The table below lists the density, band gap and lattice parameter a of 14 crystals of space group I4_1/a, calculated with PBEsol in VASP 6.6.1.

| crystal | density (g/cm³) | band gap (eV) | a (Å) |
|---|---|---|---|
| ZrSiO4 | 5.2 | 4.3 | 4.7389 |
| ZrGeO4 | 6.1 | 3.9 | 4.8685 |
| BiPO4 | 7.2 | 3.7 | 4.9056 |
| ZrSnO4 | 6.7 | 3.2 | 5.0829 |
| BaTeO4 | 5.5 | 2.5 | 5.6717 |
| Li4NF | 1.8 | 2.2 | 4.8364 |
| LaNbS4 | 4.2 | 1.2 | 6.3589 |
| CaCu2O4 | 5.0 | 0.6 | 5.6964 |
| ZrHfSe4 | 7.0 | 0.5 | 6.4721 |
| BaMoSe4 | 4.9 | 0.5 | 6.5706 |
| BiAsSe4 | 6.4 | 0.0 | 6.4016 |
| CaNi2O4 | 4.9 | 0.0 | 5.6124 |
| In4Pd | 8.3 | 0.0 | 6.0745 |
| SmAsO4 | 6.6 | 0.0 | 5.0940 |

The band gap does not follow the density in any clear way in this set. At the top of the range in density sits In4Pd with 8.3 g/cm³, and at the bottom Li4NF with 1.8 g/cm³. With PBEsol, calculated band gaps usually come out smaller than measured values.